### Tantalum-doped crystals: substitution energy and density of states near the Fermi level

For 10 tantalum-doped crystals, we calculated the substitution energy and density of states near the Fermi level with PBEsol in GPAW, and the results are collected in the table below.

```
crystal	crystal structure	defect	substitution energy (eV)	DOS within 0.4 eV of the Fermi level (states/eV per atom)
WB4	Immm	Ta-doped, +1.5% biaxial strain in the (001) plane, cell of 30 atoms	0.093	0.14
NbW2CN2	P-6m2	Ta-doped, −2.4% biaxial strain in the (0001) plane, cell of 24 atoms	-1.443	0.22
HfTi3Be4Si4	P2/m	Ta-doped, cell of 24 atoms	0.565	0.26
Ti3VSi8	C222	Ta-doped, cell of 24 atoms	0.299	0.31
Nb2MoN3	P-6m2	Ta-doped, cell of 24 atoms	0.109	0.31
HfNbN2	P-6m2	Ta-doped, cell of 36 atoms	1.111	0.33
WSiC2	P3m1	Ta-doped, cell of 32 atoms	-0.852	0.34
Ti3VSi4	Pmmm	Ta-doped, cell of 32 atoms	0.649	0.64
Ca3VAs2C	P-6m2	Ta-doped, cell of 28 atoms	-0.380	0.66
TiMo	CsCl type	Ta-doped, cell of 32 atoms	0.255	1.44
```

For these crystals, knowing the substitution energy gives little indication of the density of states near the Fermi level. The density of states near the Fermi level ranges from 0.14 states/eV per atom for Ta-doped WB4 to 1.44 states/eV per atom for Ta-doped TiMo. Only neutral defects are treated, and their energies correspond to atoms exchanged with the pure elements.